### Results for crystals that contain iron: degree of spin polarisation near the Fermi level and maximum atomic spin moment

The table lists the degree of spin polarisation near the Fermi level and maximum atomic spin moment of 7 crystals that contain iron, which I calculated with vdW-DF-cx in SIESTA. Before these calculations, the structures were relaxed with r2SCAN.

| crystal | structure | degree of spin polarisation (%) | max. spin moment of an atom (μB) |
|---|---|---|---|
| Fe2Sb | P4/nmm | 32 | 2.7 |
| Sc2FeRuO6 | R3 | 39 | 3.6 |
| Fe2B | I4/mcm | 20 | 1.9 |
| La2TiFeO6 | Fm-3m | 99 | 3.5 |
| Fe2O3 | R-3c | 19 | 3.3 |
| FeRuBi2O6 | R3 | 11 | 3.7 |
| FeCo3 | Cu3Au type | 62 | 2.5 |

In this table I see no clear relation between the degree of spin polarisation near the Fermi level and the maximum atomic spin moment.